### Computed minimum direct gap and formation energy for crystals of three elements

The table gives the minimum direct gap and formation energy of 13 crystals of three elements, all of which I computed at the r2SCAN+D3(BJ) level using the unnamed plane-wave code.

```
crystal  structure  minimum direct gap (eV)  formation energy (eV/atom)
LiAsO2        P3m1                    2.713                       -1.43
Ca2SF2       P-3m1                    4.081                       -3.56
MgHgTe2      I-42d                    1.303                       -0.59
VBiC2       P6_3mc                    0.840                        0.83
GaInP2        P3m1                    1.095                       -0.39
SnSeS         C2/m                    1.399                       -0.51
MoSeS        P-6m2                    0.845                       -0.90
H3CF        P2_1/c                    7.797                       -0.63
ThTe2I2       C2/m                    1.109                       -1.33
ZnH6C2      P2_1/c                    4.866                       -0.08
ScTaO4        C2/c                    4.430                       -3.47
Cd6Se5S         R3                    1.206                       -0.75
H3C4S       P2_1/c                    2.800                        0.01
```

No consistent trend links the formation energy to the minimum direct gap among these crystals. I find the highest formation energy for VBiC2 and the lowest for Ca2SF2, at 0.83 eV/atom and -3.56 eV/atom respectively. The mean formation energy is 0.03 eV/atom for the 4 crystals that contain carbon and -1.44 eV/atom for those that do not.